Below are 8 crystals of space group P-3c1. For each, the bulk modulus and lattice parameter a were calculated with MACE-MPA-0, using MACE 0.3.16.

```
crystal,bulk modulus (GPa),a (Å)
CaGa2Si2O8,90.0,5.2219
MgSc2Si2O8,95.5,5.2302
CaSc2Si2O8,77.8,5.3585
Sc2CdSi2O8,83.8,5.3876
CaIn2Si2O8,82.9,5.4216
BaSc2Si2O8,66.1,5.5677
Mg4Ta2S9,65.7,6.3555
Mg4Ta2Se9,50.2,6.7283
```

The lattice parameter a spans a range from 5.2219 Å for CaGa2Si2O8 to 6.7283 Å for Mg4Ta2Se9. An inverse trend is visible. Crystals with a higher bulk modulus mostly show a smaller lattice parameter a. Compare MgSc2Si2O8 and CaGa2Si2O8. The bulk modulus of MgSc2Si2O8 is higher, at 95.5 GPa against 90.0 GPa. Yet its lattice parameter a is larger: 5.2302 Å against 5.2219 Å. On average, the lattice parameter a is 6.1047 Å for the 3 crystals that contain magnesium, and 5.3915 Å for the rest.